The table brings together 17 films with (100) faces and their work function and density of states near the Fermi level, every figure the result of a calculation with PW91, run in GPAW. The crystal structures had already been relaxed with PBE before these calculations were made.

<table>
<tr><th>crystal</th><th>crystal structure</th><th>film</th><th>work function (eV)</th><th>DOS within 0.2 eV of the Fermi level (states/eV per atom)</th></tr>
<tr><td>CuAs2(100)</td><td>Pnnm</td><td>7.1 Å</td><td>3.9</td><td>0.35</td></tr>
<tr><td>HfTiSi2(100)</td><td>Pmn2_1</td><td>5.6 Å</td><td>4.0</td><td>0.52</td></tr>
<tr><td>LaIr2As2(100)</td><td>P4/nmm</td><td>8.7 Å</td><td>4.0</td><td>0.52</td></tr>
<tr><td>LiAl3(100)</td><td>I4/mmm</td><td>10.1 Å</td><td>4.1</td><td>0.40</td></tr>
<tr><td>HfTiSi2Ge2(100)</td><td>C2</td><td>8.8 Å</td><td>4.1</td><td>0.50</td></tr>
<tr><td>Al2Cu(100)</td><td>–</td><td>9 Å, Al at the surface</td><td>4.1</td><td>0.38</td></tr>
<tr><td>SiSn(100)</td><td>Pmma</td><td>8.6 Å, H-capped</td><td>4.1</td><td>0.04</td></tr>
<tr><td>TaWSi2Ge2(100)</td><td>–</td><td>8 Å, Ge at the surface</td><td>4.3</td><td>0.68</td></tr>
<tr><td>Cu3Sb(100)</td><td>Pmmn</td><td>6.4 Å</td><td>4.4</td><td>0.24</td></tr>
<tr><td>CoCuSi2(100)</td><td>Pmn2_1</td><td>12.0 Å</td><td>4.5</td><td>0.48</td></tr>
<tr><td>TaNbAsP(100)</td><td>Imm2</td><td>10.1 Å</td><td>4.7</td><td>0.56</td></tr>
<tr><td>CoNiSi2(100)</td><td>Pmn2_1</td><td>9.5 Å</td><td>4.7</td><td>0.43</td></tr>
<tr><td>TaPtWSi2Ge(100)</td><td>–</td><td>8 Å, Pt at the surface</td><td>4.8</td><td>0.67</td></tr>
<tr><td>Al4Cu3Ir2(100)</td><td>–</td><td>9 Å, Ir at the surface</td><td>4.9</td><td>0.48</td></tr>
<tr><td>MgCu2O3(100)</td><td>Pmmn</td><td>4.1 Å</td><td>5.0</td><td>0.44</td></tr>
<tr><td>IrSi(100)</td><td>Pnma</td><td>16.7 Å</td><td>5.0</td><td>0.54</td></tr>
<tr><td>WO2(100)</td><td>rutile</td><td>12.5 Å</td><td>6.0</td><td>0.30</td></tr>
</table>

The work function spans the range from 3.9 eV for CuAs2(100) to 6.0 eV for WO2(100). The density of states near the Fermi level and the work function show no clear relation to each other here. Those 3 crystals that contain tungsten come out at 5.0 eV for the mean work function, and the remaining crystals at 4.4 eV.